**Table of maximum atomic spin moment, degree of spin polarisation near the Fermi level and density of states near the Fermi level for crystals of four elements**

We calculated maximum atomic spin moment, degree of spin polarisation near the Fermi level and density of states near the Fermi level for 11 crystals of four elements. The method was SCAN. The program was VASP. The results are listed below. Before these calculations, all structures had been relaxed with PBE. The mean atomic mass is derived from the formula, not from the calculations.

```
crystal	structure	max. spin moment of an atom (μB)	degree of spin polarisation (%)	DOS within 0.2 eV of the Fermi level (states/eV per atom)	mean atomic mass (u)
MnFe3CoPd3	Pmm2	3.97	53.1	0.63	75
MnFeBi2O6	R3	3.79	55.4	0.58	62
HfTiTaO6	Imm2	0.85	99.2	0.52	56
GdCo2SiGe	I4mm	6.92	6.7	0.49	75
YbMnCrBi2	P3m1	4.19	51.0	0.42	140
Sr2RuSnO6	C2/m	1.43	100.0	0.41	49
LiNi2AgO4	P2/m	1.43	100.0	0.29	37
Ca2NbRuO6	I4/m	0.80	99.6	0.25	37
BaSrRu2O6	Imm2	1.37	98.6	0.24	52
CaNiSO	Pmmm	1.04	22.8	0.20	37
Mn2BiSbO6	Cm	3.83	100.0	0.13	54
```

Crystals with a higher mean atomic mass mostly have a higher density of states near the Fermi level as well. Mn2BiSbO6 and LiNi2AgO4 run against this tendency. The mean atomic mass of Mn2BiSbO6 is higher, at 54 u against 37 u. Yet its density of states near the Fermi level is lower, at 0.13 states/eV per atom against 0.29 states/eV per atom. YbMnCrBi2 and MnFeBi2O6 are a further exception. YbMnCrBi2 has the higher mean atomic mass, at 140 u against 62 u. Its density of states near the Fermi level is still lower, at 0.42 states/eV per atom against 0.58 states/eV per atom. The 8 crystals that contain oxygen have a mean density of states near the Fermi level of 0.33 states/eV per atom. The others have a mean of 0.51 states/eV per atom. The density of states near the Fermi level ranges from 0.13 states/eV per atom for Mn2BiSbO6 to 0.63 states/eV per atom for MnFe3CoPd3.